## Formation energy and mean nearest-neighbour distance of crystals that contain calcium, calculated values

For this sheet I ran LDA calculations in GPAW on 10 crystals that contain calcium. The table gives the resulting formation energy and mean nearest-neighbour distance.

<table>
<tr><th>crystal</th><th>structure</th><th>formation energy (eV/atom)</th><th>mean nearest-neighbour distance (Å)</th></tr>
<tr><td>CaNbSO2</td><td>P4/mmm</td><td>−2.54</td><td>2.219</td></tr>
<tr><td>CaCdPb</td><td>P-62m</td><td>−0.48</td><td>3.019</td></tr>
<tr><td>CaCu2Ge2</td><td>I4/mmm</td><td>−0.44</td><td>2.536</td></tr>
<tr><td>CaCuH3</td><td>cubic perovskite</td><td>−0.49</td><td>1.909</td></tr>
<tr><td>Ca2AsBr</td><td>R-3m</td><td>−1.72</td><td>2.903</td></tr>
<tr><td>Ca4SiBr4</td><td>P-43m</td><td>−1.49</td><td>2.867</td></tr>
<tr><td>CaCdGe</td><td>P-62m</td><td>−0.57</td><td>2.816</td></tr>
<tr><td>CaNi2Si2</td><td>I4/mmm</td><td>−0.72</td><td>2.414</td></tr>
<tr><td>Ca2Bi</td><td>I4/mmm</td><td>−0.86</td><td>3.187</td></tr>
<tr><td>CaCd2Sb2</td><td>P-3m1</td><td>−0.47</td><td>2.884</td></tr>
</table>

The formation energy is highest for CaCu2Ge2, with −0.44 eV/atom, and lowest for CaNbSO2, with −2.54 eV/atom. I looked for a connection between the formation energy and the mean nearest-neighbour distance but see none that is clear. Of the crystals in the table, 3 contain cadmium. Their mean formation energy is −0.51 eV/atom, against −1.18 eV/atom for the remaining ones.